Calculations with PBE in GPAW 26.7.0 with local orbitals provided the band gaps of 8 crystals of space group Cm that contain oxygen, which are summarized in the table below. The geometries were taken from an earlier relaxation with PBEsol. Only the mean atomic mass is not a calculated quantity here. It is fixed by the formula.

| crystal | band gap (eV) | mean atomic mass (u) |
|---|---|---|
| MgZn5O6 | 1.14 | 37.27 |
| Ga3InO6 | 1.68 | 42.00 |
| AlGa2InO6 | 2.17 | 37.72 |
| ScGa2InO6 | 2.48 | 39.52 |
| AlGa3O6 | 2.63 | 33.21 |
| AlGaO3 | 3.16 | 28.94 |
| Al3GaO6 | 3.77 | 24.67 |
| Sc2TiSiO7 | 4.02 | 25.26 |

The band gap ranges from 1.14 eV for MgZn5O6 to 4.02 eV for Sc2TiSiO7. When the crystals are compared pairwise, the one with the higher mean atomic mass mostly has the smaller band gap. Against this trend, ScGa2InO6 has a higher mean atomic mass than MgZn5O6 (39.52 u versus 37.27 u), and still the band gap of ScGa2InO6 is larger: 2.48 eV against 1.14 eV. If the table is split into the 3 crystals that contain indium and the remainder, the mean band gap is 2.11 eV in the first group and 2.94 eV in the second.